## Crystals that contain niobium: mean nearest-neighbour distance, Fermi velocity and density

Calculations with PBEsol in SIESTA 5.4.2 gave the mean nearest-neighbour distance, Fermi velocity and density of the 16 crystals that contain niobium listed here. The mean atomic mass was not a result of the calculations. It followed directly from the formula.

```
crystal             mean nearest-neighbour distance (Å)  mean atomic mass (u)  mean Fermi velocity (×10⁵ m/s)  density (g/cm³)
NbAl3 (I4/mmm)                                    2.705                  43.5                             2.9            4.606
NbVP2 (Imm2)                                      2.429                  51.4                             2.6            5.943
TiNbC2 (R-3m)                                     2.183                  41.2                             6.2            6.493
NbSi (Cmcm)                                       2.500                  60.5                             5.1            6.609
Nb2SiC (P4/mmm)                                   2.401                  56.5                             5.8            6.761
Nb2SiN (P4/mmm)                                   2.380                  57.0                             5.6            6.915
NbCrC (P3m1)                                      2.037                  52.3                             3.8            7.412
Nb2BO (R-3m)                                      2.233                  53.2                             7.3            7.551
ZrNbNi2 (Pm)                                      2.554                  75.4                             1.9            8.278
NbZn3 (Cu3Au type)                                2.733                  72.3                             5.6            8.316
NbMoCN (R3m)                                      2.136                  53.7                             5.2            8.362
NbAlRhRu (P4mm)                                   2.611                  81.0                             4.1            9.310
TiNbRu2 (P4/mmm)                                  2.658                  85.7                             3.5            9.586
NbPd3 (I4/mmm)                                    2.742                 103.0                             4.6           11.433
TaNb (P4/mmm)                                     2.733                 136.9                             5.7           12.641
NbW (Cmme)                                        2.739                 138.4                             6.2           13.851
```

At 7.3 ×10⁵ m/s, Nb2BO showed the highest Fermi velocity of the table. ZrNbNi2 showed the lowest Fermi velocity, at 1.9 ×10⁵ m/s. Comparing density with Fermi velocity for these crystals gave no clear tendency in either direction. NbCrC and Nb2BO had nearly the same density (7.412 g/cm³ and 7.551 g/cm³), but their Fermi velocity differed clearly (3.8 ×10⁵ m/s against 7.3 ×10⁵ m/s).